Calculated maximum zone-centre phonon frequency without LO shift, birefringence and isotopically pure lattice thermal conductivity at 300 K of crystals that contain oxygen

The table lists the maximum zone-centre phonon frequency without LO shift, birefringence and isotopically pure lattice thermal conductivity at 300 K of 8 crystals that contain oxygen, all calculated with PBEsol in VASP.

```
crystal            max. phonon at Γ, no LO shift (cm⁻¹)  birefringence, extraordinary less ordinary index  lattice thermal conductivity at 300 K, single isotopes (W/(m K))
CdO2 (Pa-3)                                         865                                              0.00                                                              8.82
Mg3Zn2O5 (R-3m)                                     647                                             −0.02                                                              9.72
Ba2TaAlO6 (Fm-3m)                                   772                                              0.00                                                              9.23
InPO4 (I4_1/amd)                                   1026                                              0.07                                                              7.02
MgO2 (Pa-3)                                         906                                              0.00                                                             37.49
Li8SnO6 (R-3)                                       633                                              0.02                                                              5.03
Sr6ZrO8 (Fm-3m)                                     562                                              0.00                                                              4.57
RbBe2BO3F2 (R32)                                   1291                                             −0.08                                                              3.40
```

Of all entries, InPO4 shows the highest birefringence and RbBe2BO3F2 the lowest birefringence. In this table, the maximum zone-centre phonon frequency without LO shift and the birefringence show no clear relation.